The following 14 crystals of space group P4/mmm that contain fluorine were calculated with PET-MAD-S 1.6+D3(BJ) in UPET. The table gives their volume per atom and formation energy.

```
crystal	volume per atom (Å³)	formation energy (eV/atom)
Rb4SrSe2F2	42.7	-1.8103
K4SrSe2F2	34.6	-1.9199
Rb5PF2	34.0	-1.5541
Na4SrTe2F2	29.7	-1.8462
Cs2CdCl2F2	27.5	-2.3840
Na4SrSe2F2	26.0	-1.9860
CsKF2	23.2	-2.9018
K2AlF5	15.7	-3.5697
Rb2CaZnF6	15.6	-3.3157
Li2MgHgF6	15.1	-2.5101
SrCaF4	14.7	-4.2962
Al2InF9	13.9	-3.3991
CaF2	13.4	-4.0567
Al2GaF9	12.2	-3.5360
```

The formation energy ranges from -4.2962 eV/atom for SrCaF4 to -1.5541 eV/atom for Rb5PF2. Ranked by volume per atom, the crystals largely follow the same ranking in formation energy, but the match is not exact.

SrCaF4 is an exception to this: its volume per atom is larger than that of Al2GaF9 (14.7 Å³ against 12.2 Å³), yet its formation energy is lower (-4.2962 eV/atom against -3.5360 eV/atom). Replacing one element by the next heavier one in its group raises the formation energy at every step: Na4SrSe2F2 -1.9860 eV/atom, K4SrSe2F2 -1.9199 eV/atom, Rb4SrSe2F2 -1.8103 eV/atom.